Results for crystals of space group Pmmn: maximum atomic spin moment and band gap

In CP2K 2026.2, we ran PBE calculations on 7 crystals of space group Pmmn. The table holds the resulting maximum atomic spin moment and band gap. The structures used here come from an earlier relaxation with PBEsol, not with the method of the present calculations. The mean atomic mass follows from the formula of each crystal, so it is not a calculated result.

| crystal | mean atomic mass (u) | max. spin moment of an atom (μB) | band gap (eV) |
|---|---|---|---|
| FeNi | 57.27 | 2.66 | 0.00 |
| CoSi | 43.51 | 0.40 | 0.00 |
| RbV2O5 | 33.42 | 0.61 | 0.46 |
| KV2O5 | 27.62 | 0.61 | 0.45 |
| NaV2O5 | 25.61 | 0.61 | 0.35 |
| CrAl2N3 | 24.66 | 2.79 | 0.00 |
| LiV2O5 | 23.60 | 0.60 | 0.22 |

The band gap and the maximum atomic spin moment vary here without any evident relation to each other. Of all crystals in the table, CrAl2N3 has the largest maximum atomic spin moment (2.79 μB), and CoSi has the smallest maximum atomic spin moment (0.40 μB). On average, the maximum atomic spin moment is 0.61 μB for the 4 crystals that contain vanadium. For the remaining crystals it is 1.95 μB. As a rule, PBE gives band gaps smaller than those found in measurements.